Below are 12 crystals that contain phosphorus. For each one the table gives the elastic constant C13 and bulk modulus, as calculated with PBEsol in the unnamed code.

<table>
<tr><th>crystal</th><th>structure</th><th>C13 (GPa)</th><th>bulk modulus (GPa)</th></tr>
<tr><td>Al2In4PN5</td><td>P3m1</td><td>85</td><td>129.10</td></tr>
<tr><td>Ga3CuP2S2</td><td>P-4m2</td><td>66</td><td>85.95</td></tr>
<tr><td>Ba2Ag2AsP</td><td>P-6m2</td><td>32</td><td>55.71</td></tr>
<tr><td>GaIn6P7</td><td>R3m</td><td>39</td><td>68.32</td></tr>
<tr><td>RbPF6</td><td>R-3</td><td>7</td><td>13.06</td></tr>
<tr><td>Al3AsP2</td><td>P3m1</td><td>44</td><td>81.74</td></tr>
<tr><td>Sn3P4</td><td>P6_3/m</td><td>27</td><td>41.15</td></tr>
<tr><td>AlPO4</td><td>I-4</td><td>13</td><td>19.67</td></tr>
<tr><td>SiBPN4</td><td>R3</td><td>110</td><td>212.93</td></tr>
<tr><td>Zn2SiSnP4</td><td>I-4</td><td>61</td><td>81.69</td></tr>
<tr><td>GaB2P3</td><td>P3m1</td><td>60</td><td>123.83</td></tr>
<tr><td>AlGaBP3</td><td>P3m1</td><td>52</td><td>99.19</td></tr>
</table>

The table spans bulk modulus values from 13.06 GPa for RbPF6 up to 212.93 GPa for SiBPN4. Crystals with a higher bulk modulus tend to have a higher elastic constant C13 as well, though there are exceptions. Exceptions exist. For GaB2P3, the bulk modulus is 123.83 GPa and the elastic constant C13 60 GPa, for Ga3CuP2S2 they are 85.95 GPa and 66 GPa, so the bulk modulus of GaB2P3 is higher while its elastic constant C13 is lower. Splitting the table, the 3 entries that contain boron come out at a mean bulk modulus of 145.32 GPa, compared with 64.04 GPa for the remainder.